### Calculated transverse speed of sound, elastic constant C11 and longitudinal speed of sound for crystals of four elements

We calculated the transverse speed of sound, elastic constant C11 and longitudinal speed of sound of 17 crystals of four elements with CHGNet 0.3.0, using the chgnet package, and list them in the table.

| crystal | structure | transverse speed of sound (km/s) | C11 (GPa) | longitudinal speed of sound (km/s) |
|---|---|---|---|---|
| CdCo4HgO8 | F-43m | 1.546 | 88.7 | 3.7 |
| CuSnPF | P4/mmm | 1.649 | 71.9 | 4.1 |
| Sr3CoIrO6 | R-3c | 2.127 | 130.2 | 4.4 |
| Ba2NbBiO6 | P4/mmm | 2.309 | 227.9 | 4.9 |
| La2CdNiO6 | R-3 | 2.143 | 200.2 | 5.0 |
| LuCrFeO4 | R3m | 2.147 | 180.7 | 5.1 |
| NaLuCo4O8 | F-43m | 2.102 | 139.8 | 5.1 |
| Sr3FeTeO7 | I4mm | 2.806 | 194.2 | 5.2 |
| LaHf2CuO6 | P4/mmm | 2.328 | 283.8 | 5.4 |
| SrFeCO2 | P4/mmm | 3.131 | 156.2 | 5.5 |
| La2AlRuO6 | P4/mmm | 2.375 | 256.8 | 5.9 |
| CsGaRu2O6 | P4/mmm | 3.096 | 260.1 | 6.1 |
| La2TiFeO6 | P4/mmm | 3.026 | 240.0 | 6.2 |
| SrCoCO2 | P4/mmm | 3.147 | 220.1 | 6.3 |
| TiAg2MoO6 | P4/mmm | 3.148 | 299.2 | 6.3 |
| Li2NbSbO6 | R-3 | 3.785 | 224.2 | 6.7 |
| Sr2VAlO6 | Fm-3m | 3.824 | 232.1 | 7.1 |

- On the whole, the elastic constant C11 is higher where the longitudinal speed of sound is higher, although the rule is not strict.
- SrFeCO2 and Ba2NbBiO6 provide a counterexample. The longitudinal speed of sound of SrFeCO2 is higher (5.5 km/s against 4.9 km/s), but the elastic constant C11 of SrFeCO2 is lower (156.2 GPa against 227.9 GPa).
- If we separate the 4 crystals that contain cobalt from the rest, their mean elastic constant C11 is 144.7 GPa, compared with 217.5 GPa for the rest.